**Fermi velocity and lattice parameter a calculated for crystals with the Heusler structure**

VASP calculations at the AM05 level were carried out for 16 crystals with the Heusler structure, and the resulting Fermi velocity and lattice parameter a are tabulated below.

| crystal | mean Fermi velocity (×10⁵ m/s) | a (Å) |
|---|---|---|
| MnGaRh2 | 2.171 | 5.962 |
| Ni2CuSb | 6.408 | 5.894 |
| ZrAlCu2 | 7.185 | 6.173 |
| ZrAlCd2 | 3.898 | 6.797 |
| LiPd2Ge | 7.184 | 5.990 |
| LiPd2Si | 7.653 | 5.871 |
| FeRu2Pb | 3.555 | 6.219 |
| LiPd2Pb | 8.032 | 6.372 |
| MnGaCo2 | 1.875 | 5.626 |
| MnCo2Ge | 5.101 | 5.650 |
| FeRu2Sn | 3.450 | 6.133 |
| MnRh2Ge | 3.726 | 5.987 |
| VNi2Sb | 1.997 | 5.972 |
| MnNi2Sb | 4.555 | 5.962 |
| ZrAlGa2 | 4.590 | 6.547 |
| MgInNi2 | 6.130 | 6.099 |

Of all entries, the Fermi velocity is highest for LiPd2Pb (8.032 ×10⁵ m/s) and lowest for MnGaCo2 (1.875 ×10⁵ m/s). No clear relation between the lattice parameter a and the Fermi velocity is apparent in this table. The lattice parameter a of MnGaCo2 (5.626 Å) is nearly the same as that of MnCo2Ge (5.650 Å), but the Fermi velocity differs clearly: 1.875 ×10⁵ m/s against 5.101 ×10⁵ m/s.